### Films with (0001) faces: work function, density of states near the Fermi level and surface energy

For 11 films with (0001) faces, work function, density of states near the Fermi level and surface energy were computed with CP2K 2026.2 at the PBE level and are collected below.

| crystal | crystal structure | film | work function (eV) | DOS within 0.2 eV of the Fermi level (states/eV per atom) | surface energy (J/m²) |
|---|---|---|---|---|---|
| Li2AuP(0001) | P6_3/mmc | 3.9 Å | 1.558 | 0.05 | 0.419 |
| Lu(0001) | hcp | 10.7 Å | 3.182 | 2.28 | 1.171 |
| Zr(0001) | P6/mmm | 11.5 Å | 3.425 | 1.20 | 2.008 |
| Zn(0001) | hcp | 12.3 Å | 4.000 | 0.17 | 0.325 |
| Nb3Te4(0001) | P6_3/m | 3.6 Å | 4.064 | 0.75 | 0.411 |
| Ga2InAu2(0001) | P6_3/mmc | 6.6 Å | 4.106 | 0.39 | 0.606 |
| Hf(0001) | hcp | 7.6 Å | 4.440 | 1.79 | 1.857 |
| Ga3Ni2(0001) | P-3m1 | 4.9 Å | 4.682 | 0.58 | 1.254 |
| ZnPd3(0001) | P6_3/mmc | 6.8 Å | 4.966 | 1.14 | 1.232 |
| Pd(0001) | hcp | 18.5 Å | 5.171 | 2.40 | 1.260 |
| Rh(0001) | hcp | 17.5 Å | 5.309 | 1.90 | 2.034 |

- The data show a tendency for surface energy to be higher where density of states near the Fermi level is higher.
- Compared with Zr(0001), Lu(0001) has a higher density of states near the Fermi level (2.28 states/eV per atom versus 1.20 states/eV per atom) and yet a lower surface energy (1.171 J/m² versus 2.008 J/m²).
- With 2.034 J/m², the surface energy of Rh(0001) is the highest in the set. At the other end, Zn(0001) has 0.325 J/m².